Values of minimum direct gaps were calculated for 10 crystals that contain gallium using PBE in Quantum ESPRESSO 7.5 and are tabulated here. All structures had previously been relaxed with PBEsol. The mean atomic mass is not a calculated result but follows directly from the formula.

| crystal | structure | minimum direct gap (eV) | mean atomic mass (u) |
|---|---|---|---|
| GaN | wurtzite | 1.96 | 41.87 |
| AlGaP2Se8 | C2 | 1.44 | 65.87 |
| Ga2In3N5 | C2/m | 1.01 | 55.39 |
| YSc3Ga3In2N9 | P31m | 2.07 | 43.81 |
| Al5GaN6 | P3m1 | 3.47 | 24.06 |
| ScGa2In3N6 | Cm | 0.85 | 51.08 |
| Sc2Al2GaP5 | Imm2 | 1.16 | 36.85 |
| AlGa3O6 | R3 | 3.58 | 33.21 |
| AlGa2N3 | Cm | 2.60 | 34.74 |
| Sc2AlGa3PN5 | P3 | 2.38 | 35.59 |

In general, a higher mean atomic mass goes with a smaller minimum direct gap in this table. One exception is AlGaP2Se8 compared with ScGa2In3N6. Its mean atomic mass of 65.87 u exceeds the 51.08 u of ScGa2In3N6, while its minimum direct gap of 1.44 eV is larger than the 0.85 eV of ScGa2In3N6. Across the table, AlGa3O6 is at the top end of the minimum direct gap range with 3.58 eV, and ScGa2In3N6 is at the bottom end with 0.85 eV.